Each of the 14 point defects in crystals that contain selenium in the table has been treated with MACE-MPA-0+D3(BJ) in MACE, and the distance to the site's neighbours and change in volume per atom given there are the results of these calculations.

| crystal | crystal structure | defect | mean distance to neighbours (Å) | change in volume (%) |
|---|---|---|---|---|
| Ga4Te3Se | P3m1 | 25% Cd | 2.770 | 3.1 |
| WMoSe4 | P-3m1 | 12.5% Bi | 2.914 | 2.4 |
| WSeS | P-6m2 | As-doped, cell of 36 atoms | 2.534 | 0.8 |
| InSe | P-6m2 | Y-doped, cell of 32 atoms | 2.810 | 0.7 |
| GaInSe2 | R3m | 12.5% Sb | 2.776 | 0.6 |
| In2SeS | P3m1 | 8.33% Bi | 2.852 | 0.5 |
| Mo4Se5S3 | P3m1 | W-doped, cell of 36 atoms | 2.476 | 0.3 |
| W3MoSe6S2 | P3m1 | 5.56% Sb | 2.750 | 0.1 |
| Zn2CdSe3 | P3m1 | 12.5% Al | 2.443 | 0.0 |
| W2SeS3 | Cm | P-doped, cell of 36 atoms | 2.393 | -0.3 |
| GaIn2Se3 | P1 | Ge-doped, cell of 36 atoms | 2.524 | -0.3 |
| Al2Se2BrCl | Pmm2 | O-doped, −1.2% biaxial strain in the (001) plane, cell of 24 atoms | 1.757 | -0.4 |
| Ga8Se5S3 | P3m1 | 4.17% Si | 2.377 | -0.7 |
| Ga4Se3S | P3m1 | 25% Si | 2.419 | -2.0 |

A larger change in volume per atom generally goes along with a larger distance to the site's neighbours in this table. The tendency is not without exceptions. Thus Ga4Te3Se with 25% Cd has a larger change in volume per atom than In2SeS with 8.33% Bi (3.1 % against 0.5 %), yet its distance to the site's neighbours is smaller: 2.770 Å compared with 2.852 Å. Of the crystals listed, WMoSe4 with 12.5% Bi has the largest distance to the site's neighbours, at 2.914 Å, and O-doped Al2Se2BrCl the smallest, at 1.757 Å.